**Data on effective electron mass and band gap for crystals that contain tin**

Calculations with LDA in GPAW 26.7.0 gave the effective electron mass and band gap shown here for 12 crystals that contain tin. The calculations used structures previously relaxed with rev-vdW-DF2. Mean atomic mass: obtained from the formula, not computed.

```
crystal            electron mass (mₑ)  band gap (eV)  mean atomic mass (u)
Sn2S3O12 (R-3)                  2.059          2.636                    31
Sn2OF2 (C2/m)                   0.770          2.349                    58
ZnSnO2 (Aem2)                   0.653          1.658                    54
BaSn3O4 (Cm)                    0.496          0.757                    70
MgSn3O4 (P4mm)                  0.492          1.184                    56
ZnSnSe2 (P-6m2)                 0.478          0.306                    86
GeSnO2 (Pmc2_1)                 0.413          0.664                    56
PtSnS4 (P-3m1)                  0.403          0.484                    74
SnPbI2Br2 (Pm)                  0.394          1.631                   123
Ge2Sn2AsS2Cl (Pm)               0.341          0.320                    70
GeSnO2 (P4mm)                   0.281          0.720                    56
Ge3SnSe4 (Pm)                   0.214          0.528                    82
```

Ge3SnSe4 has the smallest effective electron mass in the table, at 0.214 mₑ. The largest effective electron mass, 2.059 mₑ, is found for Sn2S3O12. Crystals with a larger effective electron mass tend to have a larger band gap. The tendency does not hold in every case. Compare ZnSnSe2 and GeSnO2 (P4mm): the former has the larger effective electron mass (0.478 mₑ against 0.281 mₑ), but its band gap is smaller (0.306 eV against 0.720 eV).

LDA usually underestimates band gaps relative to measurement.